The table lists the density, density of states near the Fermi level and mean nearest-neighbour distance of 13 crystals that contain aluminium, calculated with PBE in CP2K. The mean atomic mass is not a calculated result. It follows from the chemical formula.

```
crystal      structure  density (g/cm³)  DOS within 0.2 eV of the Fermi level (states/eV per atom)  mean nearest-neighbour distance (Å)  mean atomic mass (u)
Lu2Zr3Al3         Amm2              6.7                                                       0.82                               3.0236                  88.1
BaAl4           I4/mmm              3.4                                                       0.27                               2.8786                  49.1
AlAg            P4/nmm              6.5                                                       0.39                               2.8485                  67.4
HfAl2      cubic Laves              7.4                                                       0.33                               2.7889                  77.5
Ta4Al3Ru         Im-3m             11.4                                                       0.97                               2.7741                 113.2
TiNbAl6           C2/m              3.9                                                       0.33                               2.7130                  37.8
AlInPt5         P4/mmm             15.8                                                       0.67                               2.6193                 159.6
ScAl2P3          P-6m2              3.1                                                       0.18                               2.5485                  32.0
Al3Ni2Cu          Cmmm              5.8                                                       0.28                               2.5078                  43.6
Al4Ni3              Cm              5.1                                                       0.35                               2.4389                  40.6
TiNbAlC            R3m              5.2                                                       0.31                               2.3295                  44.9
AlWAsC            P3m1              7.6                                                       0.55                               2.1445                  74.4
TiAl3O6             R3              4.0                                                       0.43                               1.8945                  22.5
```

A higher density tends to come with a higher density of states near the Fermi level. Compare HfAl2 and TiAl3O6. With 7.4 g/cm³, the density of HfAl2 is higher than the 4.0 g/cm³ of TiAl3O6, yet its density of states near the Fermi level, 0.33 states/eV per atom, is lower than 0.43 states/eV per atom.

Al3Ni2Cu and TiNbAl6 also run against the trend. The density of Al3Ni2Cu is higher (5.8 g/cm³ against 3.9 g/cm³), but the density of states near the Fermi level of Al3Ni2Cu, 0.28 states/eV per atom, is lower than the 0.33 states/eV per atom found for TiNbAl6. No crystal in the table exceeds the density of states near the Fermi level of Ta4Al3Ru, 0.97 states/eV per atom, and none falls below that of ScAl2P3, 0.18 states/eV per atom.